**Computed band gap and effective electron mass for a set of crystals that contain sodium**

Calculations with PBE+D3(BJ) in CP2K provide the band gap and effective electron mass of 8 crystals that contain sodium, which are set out in the table below. The crystal structures used in these calculations had previously been relaxed with PBEsol. It should be kept in mind that the mean atomic mass is determined by the formula and is not an outcome of the calculations. Calculations of this kind cannot show whether all of these crystals can actually be made, and some of them exist only on paper.

| crystal | structure | band gap (eV) | mean atomic mass (u) | electron mass (mₑ) |
|---|---|---|---|---|
| NaLiB2F8 | Amm2 | 8.20 | 16.96 | 0.67 |
| K3NaTe2O6 | P-3 | 3.49 | 40.96 | 1.19 |
| K3NaTeSO8 | P3m1 | 2.83 | 30.57 | 0.73 |
| Na3AgF4 | Pm-3m | 1.13 | 31.60 | 0.50 |
| NaCu7O4 | C2/m | 0.86 | 44.32 | 1.70 |
| NaSbTeSe | R3m | 0.83 | 87.83 | 0.15 |
| RbNaLi2Se4 | P-3m1 | 0.55 | 54.78 | 0.53 |
| NaLiSe2 | P6_3/mmc | 0.33 | 46.97 | 0.29 |

- Within this set, NaLiB2F8 has the largest band gap, at 8.20 eV, whereas NaLiSe2 has the smallest band gap, at 0.33 eV.
- Looking across the table, the band gap is mostly smaller where the mean atomic mass is higher, even if this does not hold for every pair of crystals.
- An exception can be seen in NaSbTeSe compared with NaLiSe2, since NaSbTeSe has a higher mean atomic mass (87.83 u as opposed to 46.97 u) but a larger band gap (0.83 eV as opposed to 0.33 eV).
- The 3 crystals that contain selenium have a mean band gap of 0.57 eV, while the remaining ones have a mean of 3.30 eV.